A table of mean nearest-neighbour distance, formation energy and band gap for crystals that contain bismuth

For 13 crystals that contain bismuth, the table gives the mean nearest-neighbour distance, formation energy and band gap. These are calculated values, obtained with PW91 in SIESTA 5.4.2.

```
crystal        structure  mean nearest-neighbour distance (Å)  formation energy (eV/atom)  band gap (eV)
LuSc2BiO6            R32                                2.128                       −2.95           1.68
Y2NbBiO7            Imma                                2.128                       −2.86           2.05
Sc2AlBiO6            R32                                1.975                       −2.69           1.60
Y4NbBi2SbO14        C2/m                                2.136                       −2.62           1.94
TaBiO4              C2/c                                2.002                       −2.36           3.05
AlBiO3               R3c                                2.005                       −2.11           2.63
LiBiO2          I4_1/amd                                2.388                       −1.40           0.64
Y4AlPd4Bi           P4/m                                2.854                       −0.91           0.00
YBi2                Cmce                                3.203                       −0.58           0.00
SrBi3         Cu3Au type                                3.600                       −0.51           0.00
GeBiSbTe4          I-4m2                                3.073                       −0.02           0.00
Au5Bi                R32                                2.948                        0.08           0.00
MgReBiSb          I4/mmm                                2.951                        0.41           0.00
```

Of all the crystals listed, MgReBiSb has the highest formation energy (0.41 eV/atom) and LuSc2BiO6 the lowest (−2.95 eV/atom). As a rule, the band gap is smaller where the formation energy is higher, with some exceptions. The trend does not hold for TaBiO4 and LuSc2BiO6. With −2.36 eV/atom against −2.95 eV/atom, TaBiO4 has the higher formation energy, and still its band gap, at 3.05 eV, is larger than that of LuSc2BiO6, at 1.68 eV. The 7 crystals that contain oxygen have a mean formation energy of −2.43 eV/atom, and the others one of −0.26 eV/atom.